The table below lists the density and band gap I have calculated so far for 8 crystals that contain oxygen, using PBEsol in VASP 6.6.1. The mean atomic mass in the table is not a calculated result. It follows directly from the formula of each crystal.

| crystal | structure | density (g/cm³) | mean atomic mass (u) | band gap (eV) |
|---|---|---|---|---|
| PbO2 | I4/mmm | 10.482 | 79.7 | 0.00 |
| LaRuAsO | P4/nmm | 7.796 | 82.7 | 0.00 |
| SnO | CsCl type | 7.645 | 67.4 | 0.09 |
| ZnO | P6_3/mmc | 5.943 | 40.7 | 0.75 |
| ZnO | P4_2/mnm | 5.453 | 40.7 | 2.53 |
| MnO | zinc blende | 4.493 | 35.5 | 0.00 |
| SnO2 | P6_422 | 3.664 | 50.2 | 1.94 |
| H8C2O | P1 | 0.818 | 4.4 | 4.92 |

PbO2 comes out with the highest density in the table, 10.482 g/cm³, while the lowest density, 0.818 g/cm³, belongs to H8C2O. I see a general tendency for a higher mean atomic mass to go with a higher density. The trend fails for SnO2 and ZnO (P6_3/mmc). SnO2 leads in mean atomic mass, 50.2 u to 40.7 u, and yet its density of 3.664 g/cm³ is lower than the 5.943 g/cm³ of ZnO (P6_3/mmc). I find SnO2 to be the less dense crystal despite its heavier atoms. Each atom takes up more room (22.8 Å³ for SnO2, 11.4 Å³ for ZnO (P6_3/mmc)), and because density is the mean atomic mass divided by the volume per atom, the extra room outweighs the extra mass.